The values in the table were not taken from experiment but calculated with r2SCAN in VASP: they gave the distance to the site's neighbours and maximum gap near the Fermi level of 17 point defects in crystals that contain tellurium.

```
crystal	crystal structure	defect	mean distance to neighbours (Å)	max. gap near the Fermi level (eV)
MgHgTeSe	R3m	I-doped, cell of 32 atoms	3.101	0.450
MoTeS	–	Bi-doped, sheet, cell of 36 atoms	2.866	0.855
Cd3Te2Se	I-4m2	20% Cl	2.847	0.963
Rb2TeSe4	C2/m	25% Nb	2.511	0.437
Zn3Te2Se	P3m1	16.7% Ga	2.775	0.643
Mg2BeCd2Te5	R3m	Sb-doped, cell of 30 atoms	2.750	1.790
Y2TeO2	I4/mmm	10% Pb	2.425	1.627
Sc2GeTe4	–	Sb-doped, sheet, cell of 28 atoms	3.091	0.564
Li2ZrTeO6	R3	Mg-doped, cell of 40 atoms	2.027	2.780
Zn3TeSeS	P3m1	I-doped, cell of 36 atoms	2.824	0.979
SiTe2	–	Sb-doped, sheet, cell of 24 atoms	2.894	1.057
ZnCd6Te7	Cm	16.7% In	2.952	0.762
Tl3SbTe3	R3m	16.7% Zn	3.879	0.480
ZnCdTe2	R3m	6.25% I	3.007	1.137
Cd3TeSe2	P3m1	25% P	2.578	0.297
ZnTe	zinc blende	Ga-doped, cell of 32 atoms	2.775	1.361
HgZnTe2	P6_3mc	6.25% P	2.388	0.465
```

Knowing the distance to the site's neighbours of a crystal in this set did not tell us much about its maximum gap near the Fermi level. With a distance to the site's neighbours of 2.425 Å, Y2TeO2 with 10% Pb was close to HgZnTe2 with 6.25% P at 2.388 Å. Their maximum gaps near the Fermi level, however, were clearly apart, at 1.627 eV and 0.465 eV.